# Calculated density and volume per atom of crystals of four elements

We computed the density and volume per atom of 9 crystals of four elements at the r2SCAN level in VASP, and the table gathers the values.

```
crystal	structure	density (g/cm³)	volume per atom (Å³)
CdHg3Te3S	Pmm2	7.11	32.96
GaSb5As2N4	P31m	5.80	21.11
SrAlSiH	P3m1	3.12	19.13
InCuAgAu	Pmm2	11.66	17.20
Rb2InCuF6	Fm-3m	4.86	15.83
VMo3Si4Ge4	Imm2	7.29	14.07
KLiBi2O6	R32	6.80	13.68
Ti2SnPbO6	P4/mmm	7.08	12.14
YSc6GaN8	P-1	4.80	11.68
```

In this table, the density shows no clear dependence on the volume per atom. To obtain the density, we divide the mean atomic mass by the volume per atom and, for a mass in u and a volume in Å³, multiply by 1.6605 to express the result in g/cm³.